**Comparing density and maximum zone-centre phonon frequency without LO shift across crystals that contain hafnium**

For this part of the report we calculated the density and maximum zone-centre phonon frequency without LO shift of 15 crystals that contain hafnium using PET-OMAD-S in UPET, and the results are collected in the table.

| crystal | structure | density (g/cm³) | max. phonon at Γ, no LO shift (cm⁻¹) |
|---|---|---|---|
| Zr3Hf4N7 | R-3m | 11.149 | 566.27 |
| Zr5HfC3N3 | Cm | 8.098 | 637.57 |
| Hf4CuAu | C2/m | 14.140 | 165.70 |
| HfSi2 | I4/mmm | 8.242 | 293.47 |
| HfTa3C4 | P4/mmm | 14.244 | 658.23 |
| HfNi2Si2 | I4/mmm | 8.819 | 522.96 |
| Hf3Zn4W3 | Amm2 | 13.859 | 315.67 |
| HfSi5N8 | Pm | 4.468 | 1087.89 |
| ZrHf | Cmmm | 10.322 | 125.75 |
| CaHfN2 | I4_1/amd | 8.127 | 545.39 |
| Zr3HfSi8 | Amm2 | 5.782 | 438.03 |
| HfPtRuSi2 | I-4m2 | 11.573 | 580.67 |
| SrHfSb2Se2 | P4mm | 7.364 | 170.41 |
| HfTi2TaSi8 | Pm | 6.463 | 448.31 |
| HfWN2 | C2/m | 14.970 | 603.30 |

Knowing the density of a crystal in this table does not tell us much about its maximum zone-centre phonon frequency without LO shift.